For each of 15 carbon-doped crystals, the table gives the distance to the site's neighbours and change in volume per atom as calculated with SevenNet-0 in SevenNet.

```
crystal    crystal structure                                                              defect  mean distance to neighbours (Å)  change in volume (%)
Sc3B5As8                  Pm                                           C-doped, cell of 32 atoms                           1.5662                 -3.05
Al2B3As5                 R3m                                           C-doped, cell of 30 atoms                           1.7737                 -4.92
Ge2SiN4               P2_1/m                                           C-doped, cell of 28 atoms                           1.8133                  1.12
Al4PN3                    Pm                                           C-doped, cell of 32 atoms                           1.9196                  0.46
Al5GaN6                 P3m1                                           C-doped, cell of 48 atoms                           1.9482                  0.40
GaAlN2                  P3m1                                           C-doped, cell of 36 atoms                           1.9488                  0.78
SiGe                    Imm2  C-doped, −1.2% biaxial strain in the (110) plane, cell of 32 atoms                           1.9734                 -2.60
Sn3N4                 P6_3/m                                           C-doped, cell of 28 atoms                           2.1075                  0.94
Mn6Ni16P7              Fm-3m                                           C-doped, cell of 29 atoms                           2.1234                 -2.66
MgSnN2                   R3m                                           C-doped, cell of 28 atoms                           2.1978                  0.79
InP                    I-4m2  C-doped, −1.5% biaxial strain in the (001) plane, cell of 32 atoms                           2.2372                 -1.61
InAs                wurtzite                                           C-doped, cell of 36 atoms                           2.2453                 -2.59
ZrHf3N4               P4/mmm                                           C-doped, cell of 32 atoms                           2.2637                  0.46
Sc4InN5                 C2/m                                           C-doped, cell of 30 atoms                           2.2914                  0.94
MgPt5P                P4/mmm                                           C-doped, cell of 28 atoms                           2.4527                 -0.76
```

Sorting by change in volume per atom does not bring the values of distance to the site's neighbours into any recognizable order. Extremes of change in volume per atom: maximum 1.12 % (C-doped Ge2SiN4), minimum -4.92 % (C-doped Al2B3As5).